# Single layers: calculated band gap and ionisation energy

Each row of the table below is one of 6 single layers. The columns give the band gap and ionisation energy, which we calculated with HSEsol in VASP. The structures used here came from an earlier relaxation with rev-vdW-DF2.

```
crystal,band gap (eV),ionisation energy (eV)
CoCl2,3.818,8.0
MoO3,2.866,9.6
NiSnBr6,2.768,7.7
PbSe,1.762,4.9
SnSe,1.351,4.7
BAs,1.180,5.3
```

The band gap was largest for CoCl2 at 3.818 eV and smallest for BAs at 1.180 eV. Next we compared the ionisation energy with the band gap. Crystals with a higher ionisation energy mostly had a larger band gap as well, though not in every case. The trend breaks for MoO3 and CoCl2. Although the ionisation energy of MoO3 is higher (9.6 eV, compared with 8.0 eV for CoCl2), the band gap of MoO3 is smaller (2.866 eV, compared with 3.818 eV).